### Calculated maximum atomic spin moment and gap between filled and empty levels for nitrogen interstitials

Here we look at 8 nitrogen interstitials. For each one the table gives maximum atomic spin moment and gap between filled and empty levels, calculated with mBJ using VASP. The crystal structures were relaxed beforehand with PBEsol, a different method from the one used for these values.

| crystal | crystal structure | defect | max. spin moment of an atom (μB) | gap between filled and empty levels (eV) |
|---|---|---|---|---|
| Si4SeN4O | Cm | N interstitial, cell of 31 atoms | 0.61 | 3.09 |
| AlN | wurtzite | N interstitial, cell of 37 atoms | 0.48 | 1.84 |
| Ga2InN3 | P3m1 | N interstitial, cell of 25 atoms | 0.47 | 0.29 |
| AlBN2 | Pm | N interstitial, cell of 33 atoms | 0.47 | 1.21 |
| Y3Al2InN6 | P31m | N interstitial, cell of 37 atoms | 0.42 | 1.22 |
| Ge3N4 | I-43d | N interstitial, cell of 29 atoms | 0.41 | 1.56 |
| YSc2Al3N6 | C2 | N interstitial, cell of 37 atoms | 0.25 | 0.33 |
| ZnGeN2 | R3m | N interstitial, cell of 29 atoms | 0.23 | 0.00 |

For the maximum atomic spin moment, the two ends of the range are the N interstitial in Si4SeN4O and the N interstitial in ZnGeN2. The N interstitial in Si4SeN4O sits at the top with 0.61 μB, and the N interstitial in ZnGeN2 sits at the bottom with 0.23 μB. For most crystals here, the maximum atomic spin moment and the gap between filled and empty levels change in the same direction. A larger maximum atomic spin moment usually comes with a larger gap between filled and empty levels. The tendency does not hold everywhere. Take the N interstitial in Ga2InN3 and the N interstitial in Ge3N4. The maximum atomic spin moment of the N interstitial in Ga2InN3 is 0.47 μB and that of the N interstitial in Ge3N4 is 0.41 μB, so the N interstitial in Ga2InN3 has the larger maximum atomic spin moment. Even so, the gap between filled and empty levels of the N interstitial in Ga2InN3 is smaller than that of the N interstitial in Ge3N4, 0.29 eV compared with 1.56 eV.